The table lists Young's modulus, bulk modulus and mean nearest-neighbour distance for 12 crystals that contain titanium. All values were calculated with MACE-MPA-0+D3(BJ) in MACE.

| crystal | Young's modulus (GPa) | bulk modulus (GPa) | mean nearest-neighbour distance (Å) |
|---|---|---|---|
| HfTiAs2Br2 (Pm) | 46 | 31 | 2.6081 |
| TiSn3Se5S3 (P3m1) | 47 | 31 | 2.6078 |
| Ti2SiGeN4O2 (P1) | 81 | 53 | 1.7509 |
| HfTiPb2O6 (Amm2) | 131 | 127 | 2.0559 |
| Ba2SrTi3O9 (P3m1) | 171 | 127 | 2.0629 |
| KScTi2O6 (P4/mmm) | 186 | 188 | 2.0604 |
| Zr2TiSiO8 (I-4m2) | 196 | 203 | 1.7961 |
| TiMnIrGe (F-43m) | 229 | 212 | 2.5939 |
| HfTiSn2O8 (Imm2) | 234 | 196 | 2.0132 |
| Sr2ZrTiO6 (P4/m) | 248 | 164 | 2.1211 |
| Ba3Hf2TiO9 (P-3m1) | 252 | 166 | 2.2085 |
| TiSi3O8 (P2/m) | 453 | 274 | 1.7984 |

A tendency is seen: as the bulk modulus rises, the Young's modulus mostly rises with it. The trend is not followed by Zr2TiSiO8 and Sr2ZrTiO6. The bulk modulus of Zr2TiSiO8 is higher (203 GPa, against 164 GPa for Sr2ZrTiO6), while the Young's modulus of Zr2TiSiO8, at 196 GPa, is lower than the 248 GPa of Sr2ZrTiO6.